Calculated maximum atomic spin moment and density of states near the Fermi level for point defects in crystals that contain iron

Below are maximum atomic spin moment and density of states near the Fermi level for 16 point defects in crystals that contain iron. Every value comes from PBEsol calculations done in GPAW 26.7.0.

| crystal | crystal structure | defect | max. spin moment of an atom (μB) | DOS within 0.4 eV of the Fermi level (states/eV per atom) |
|---|---|---|---|---|
| FeCo2Ge | Heusler | Si-doped, cell of 32 atoms | 2.7 | 1.152 |
| FeNi | P4/mmm | 12.5% Cu | 2.5 | 0.803 |
| FeCo2B | Pnma | 25% Mn | 2.5 | 0.937 |
| Fe11Si5 | Pm-3m | Co-doped, cell of 32 atoms | 2.5 | 0.766 |
| Fe | R-3m | 11.1% Co, +4.5% biaxial strain in the (111) plane | 2.4 | 0.830 |
| Fe2CoNi | P4/mmm | 12.5% Ga | 2.4 | 1.061 |
| FeCoNi | P3m1 | 11.1% Zn | 2.3 | 1.173 |
| KFe2As2 | I4/mmm | Mn-doped, cell of 25 atoms | 2.3 | 0.758 |
| Fe2P | P-62m | 8.33% Ni | 2.1 | 0.894 |
| Fe5SiB2 | I4/mcm | Ga-doped, cell of 32 atoms | 1.9 | 0.911 |
| Li2Fe2AsP | P4mm | Li-on-P antisite, cell of 24 atoms | 1.7 | 0.523 |
| FeCoB2 | P2_1/m | 25% Mn | 1.4 | 0.684 |
| AlFe2B2 | Cmmm | 10% C | 1.3 | 0.483 |
| FeGe | P2_13 | Ge-on-Fe antisite, cell of 32 atoms | 1.1 | 0.752 |
| LiFeAs | P4/nmm | Li vacancy, cell of 23 atoms | 0.9 | 0.642 |
| NbFeB | P-62m | Fe vacancy, cell of 26 atoms | 0.9 | 0.577 |

As a rule, though with exceptions, the density of states near the Fermi level is higher in crystals whose maximum atomic spin moment is larger. Compared with FeCoNi with 11.1% Zn, FeNi with 12.5% Cu has a larger maximum atomic spin moment, 2.5 μB against 2.3 μB, and nevertheless a lower density of states near the Fermi level, 0.803 states/eV per atom against 1.173 states/eV per atom. Those that contain cobalt, 5 in number, average a density of states near the Fermi level of 1.001 states/eV per atom. For the other crystals the mean is 0.722 states/eV per atom.